LDA calculations with VASP were performed for 15 crystals that contain potassium, and the resulting effective electron mass and band gap are given in the table. The crystal structures were not relaxed in these calculations but taken from a prior relaxation with PBE. The mean atomic mass is not a calculated result but follows directly from the chemical formula.

```
crystal             electron mass (mₑ)  mean atomic mass (u)  band gap (eV)
K4TaSbO6 (P3)                     1.39                    46          2.818
KNaH2S2 (Pm)                      0.36                    21          2.562
K3Cd2Cl7 (I4/mmm)                 0.41                    49          2.208
KNaPdH4 (I-4m2)                   0.62                    25          2.142
KYC4 (C2/m)                       0.75                    29          2.061
K4VSbO6 (P3)                      1.49                    35          1.695
K2SrSnCl6 (P4/mmm)                0.28                    50          1.583
K2SnPbCl6 (P4/mmm)                0.22                    62          1.196
CsKPdBr4 (Pmmm)                   0.97                    85          1.176
K5AgS3 (P-62m)                    0.28                    44          0.958
KBiTe2 (R-3m)                     0.13                   126          0.955
K4Ag2BiSb (Amm2)                  0.19                    88          0.838
Cs2K2Ag2BiSb (Pm)                 0.19                   111          0.782
Cs3KAg2BiSb (Pm)                  0.20                   123          0.762
CsK3Ag2BiSb (Pm)                  0.19                   100          0.739
```

The band gaps range from 0.739 eV for CsK3Ag2BiSb to 2.818 eV for K4TaSbO6. A broad inverse correlation between band gap and mean atomic mass is observed, with a larger band gap mostly going together with a lower mean atomic mass. This tendency is not followed by K4TaSbO6 and KNaPdH4. Although the band gap of K4TaSbO6 is larger (2.818 eV against 2.142 eV), its mean atomic mass of 46 u is higher than the 25 u of KNaPdH4. The mean band gap is 0.815 eV for the 5 members that contain bismuth and 1.840 eV for the remainder of the set. Although the band gaps of K5AgS3 and KBiTe2 are almost equal, at 0.958 eV and 0.955 eV, their mean atomic masses differ markedly, at 44 u and 126 u. With LDA, band gaps are generally underestimated relative to measurement.